## Crystals of space group Pm that contain oxygen: density, volume per atom and band gap

The workflow computed density, volume per atom and band gap for 12 crystals of space group Pm that contain oxygen. It used PBE as the method and VASP 6.6.1 as the program. The results are collected in the following table. Mean atomic masses are taken from the chemical formulas. They are not outputs of the calculations.

| crystal | mean atomic mass (u) | density (g/cm³) | volume per atom (Å³) | band gap (eV) |
|---|---|---|---|---|
| Zr2Hf2H7O | 46.9 | 8.286 | 9.4 | 0.000 |
| Zn3CuO4 | 40.5 | 5.469 | 12.3 | 0.000 |
| TiNb2WO8 | 45.5 | 6.552 | 11.5 | 0.000 |
| LaYTi2O6 | 42.0 | 5.258 | 13.2 | 0.000 |
| TaNbSb2O10 | 48.4 | 5.679 | 14.1 | 0.000 |
| Li5In3O4 | 36.9 | 3.953 | 15.5 | 0.379 |
| ZrMoO5 | 38.2 | 4.511 | 14.1 | 0.812 |
| Al2GaInCd2O8 | 42.2 | 5.810 | 12.1 | 0.948 |
| Zn6AlGa3O12 | 37.3 | 5.413 | 11.4 | 1.038 |
| TaNbAs2O10 | 41.7 | 4.955 | 14.0 | 1.322 |
| RbNaH2O2 | 23.7 | 2.293 | 17.2 | 2.514 |
| TaNbP2O10 | 35.4 | 4.320 | 13.6 | 2.527 |

The volume per atom is largest for RbNaH2O2 (17.2 Å³) and smallest for Zr2Hf2H7O (9.4 Å³). As a rule, the density is lower in crystals whose volume per atom is larger.

The tendency does not hold for every pair. For TaNbSb2O10, the volume per atom is larger than for LaYTi2O6 (14.1 Å³ and 13.2 Å³), but the density is higher (5.679 g/cm³ and 5.258 g/cm³). Although the atoms of TaNbSb2O10 take up more room than those of LaYTi2O6, TaNbSb2O10 has the higher density. This follows from its heavier atoms, with a mean atomic mass of 48.4 u against 42.0 u. The comparison of Al2GaInCd2O8 with Zn6AlGa3O12 gives another exception. Al2GaInCd2O8 reaches the larger volume per atom of the two, with 12.1 Å³ for Al2GaInCd2O8 and 11.4 Å³ for Zn6AlGa3O12. For density, the value of Al2GaInCd2O8 is higher, with 5.810 g/cm³ for Al2GaInCd2O8 and 5.413 g/cm³ for Zn6AlGa3O12. Density is mean atomic mass over volume per atom. Al2GaInCd2O8 has the larger volume per atom, so its higher density comes from its mass. Its atoms weigh 42.2 u on average, and those of Zn6AlGa3O12 weigh 37.3 u. The series TaNbP2O10 13.6 Å³, TaNbAs2O10 14.0 Å³, TaNbSb2O10 14.1 Å³ replaces one element by the next one down its group. Each step raises the volume per atom.

With PBE, calculated band gaps usually come out smaller than measured values. Densities from PBE are usually slightly too low. This is because PBE usually gives slightly larger volumes than measured.